**Films with (010) faces: density of states near the Fermi level and work function**

For 12 films with (010) faces, the table gives the density of states near the Fermi level and work function as calculated with PBE. The calculations were run in CP2K. These values were computed on structures that had already been relaxed with PBEsol.

| crystal | crystal structure | film | DOS within 0.2 eV of the Fermi level (states/eV per atom) | work function (eV) |
|---|---|---|---|---|
| Ru2P(010) | Pnma | 7.7 Å | 1.10 | 5.00 |
| TiNbO4(010) | Cmmm | 6.8 Å | 0.69 | 4.31 |
| RuWO4(010) | Cmmm | 6.8 Å | 0.52 | 5.56 |
| Si4GeC(010) | Imm2 | 5.4 Å | 0.45 | 5.23 |
| Ta4WC5(010) | Immm | 6.6 Å | 0.44 | 3.63 |
| Nb6AsP5(010) | Imm2 | 15.1 Å | 0.41 | 4.65 |
| HfTi2N3(010) | C2/c | 9.2 Å | 0.40 | 2.90 |
| PtSi(010) | Pnma | 5.4 Å | 0.40 | 4.83 |
| Ba2Si3Ge(010) | Imm2 | 9.4 Å | 0.40 | 2.83 |
| FeB4(010) | Pnnm | 7.9 Å | 0.32 | 5.84 |
| SrFeCuO3(010) | Amm2 | 3.9 Å | 0.31 | 3.86 |
| NiPt5Si3(010) | Amm2 | 16.9 Å | 0.24 | 5.19 |

The work function does not follow the density of states near the Fermi level in any obvious pattern here. The smallest work function belongs to Ba2Si3Ge(010), at 2.83 eV. The largest belongs to FeB4(010), at 5.84 eV.